## Sheets that contain sulfur and their ionisation energy, electron affinity and band gap

Listed below are 10 sheets that contain sulfur together with their ionisation energy, electron affinity and band gap. These values were obtained from calculations with PBE+rVV10L performed in VASP. Structural relaxation had been carried out separately, with PBE+D3(BJ), prior to these calculations.

<table>
<tr><th>crystal</th><th>form</th><th>ionisation energy (eV)</th><th>electron affinity (eV)</th><th>band gap (eV)</th></tr>
<tr><td>PtSeS</td><td>2 layers</td><td>5.16</td><td>4.695</td><td>0.46</td></tr>
<tr><td>Hf2Se3S</td><td>3 layers</td><td>5.57</td><td>5.147</td><td>0.42</td></tr>
<tr><td>HfSeS</td><td>2 layers</td><td>5.72</td><td>5.094</td><td>0.63</td></tr>
<tr><td>GaS</td><td>4 layers</td><td>5.77</td><td>4.029</td><td>1.74</td></tr>
<tr><td>WS3</td><td>3 layers</td><td>5.83</td><td>4.779</td><td>1.05</td></tr>
<tr><td>Sn3Se4S2</td><td>2 layers</td><td>6.02</td><td>5.276</td><td>0.74</td></tr>
<tr><td>SnSeS</td><td>2 layers</td><td>6.07</td><td>5.265</td><td>0.80</td></tr>
<tr><td>ZrHf2S6</td><td>2 layers</td><td>6.35</td><td>5.298</td><td>1.06</td></tr>
<tr><td>ZrHfS4</td><td>single layer</td><td>6.37</td><td>5.286</td><td>1.09</td></tr>
<tr><td>ZrS2</td><td>parallel, S over Zr</td><td>6.38</td><td>5.478</td><td>0.90</td></tr>
</table>

The highest ionisation energy in the table was found for ZrS2 (6.38 eV), the lowest for PtSeS (5.16 eV). A tendency was apparent for the electron affinity to be larger in crystals whose ionisation energy was higher. A comparison of GaS and Hf2Se3S gave a contrary result: GaS had a higher ionisation energy (5.77 eV, against 5.57 eV for Hf2Se3S), but its electron affinity was smaller (4.029 eV, against 5.147 eV).